Density and maximum zone-centre phonon frequency without LO shift for crystals that contain tantalum

This table holds calculated density and maximum zone-centre phonon frequency without LO shift for 13 crystals that contain tantalum. The method is PET-OMAD-S, and the program is UPET.

```json
[
  {"crystal": "TaAu2", "structure": "I4/mmm", "density (g/cm³)": 18.87, "max. phonon at Γ, no LO shift (cm⁻¹)": 159.32},
  {"crystal": "Zr3Ta2", "structure": "P3m1", "density (g/cm³)": 10.39, "max. phonon at Γ, no LO shift (cm⁻¹)": 185.46},
  {"crystal": "TaGaCu2", "structure": "Heusler", "density (g/cm³)": 11.51, "max. phonon at Γ, no LO shift (cm⁻¹)": 187.28},
  {"crystal": "TaCuW2", "structure": "F-43m", "density (g/cm³)": 16.64, "max. phonon at Γ, no LO shift (cm⁻¹)": 189.92},
  {"crystal": "TiTaCuRu", "structure": "F-43m", "density (g/cm³)": 11.11, "max. phonon at Γ, no LO shift (cm⁻¹)": 215.38},
  {"crystal": "TaAgAs2", "structure": "R-3m", "density (g/cm³)": 10.14, "max. phonon at Γ, no LO shift (cm⁻¹)": 230.12},
  {"crystal": "Ta2Nb3P5", "structure": "Amm2", "density (g/cm³)": 8.52, "max. phonon at Γ, no LO shift (cm⁻¹)": 378.17},
  {"crystal": "TaWMoP3", "structure": "P3m1", "density (g/cm³)": 10.53, "max. phonon at Γ, no LO shift (cm⁻¹)": 432.46},
  {"crystal": "Ta2Nb4C3", "structure": "C2/m", "density (g/cm³)": 10.32, "max. phonon at Γ, no LO shift (cm⁻¹)": 661.57},
  {"crystal": "TiTa2NbC4", "structure": "R3m", "density (g/cm³)": 10.67, "max. phonon at Γ, no LO shift (cm⁻¹)": 695.72},
  {"crystal": "TaVSiC", "structure": "R3m", "density (g/cm³)": 9.02, "max. phonon at Γ, no LO shift (cm⁻¹)": 698.89},
  {"crystal": "TaV3C4", "structure": "Cmmm", "density (g/cm³)": 8.49, "max. phonon at Γ, no LO shift (cm⁻¹)": 770.20},
  {"crystal": "TaNbV2O10", "structure": "P4", "density (g/cm³)": 4.80, "max. phonon at Γ, no LO shift (cm⁻¹)": 975.84}
]
```

As maximum zone-centre phonon frequency without LO shift rises, density mostly falls. Compare TiTa2NbC4 with TaAgAs2. With 695.72 cm⁻¹, TiTa2NbC4 has the higher maximum zone-centre phonon frequency without LO shift (against 230.12 cm⁻¹), yet its density of 10.67 g/cm³ is higher than the 10.14 g/cm³ of TaAgAs2.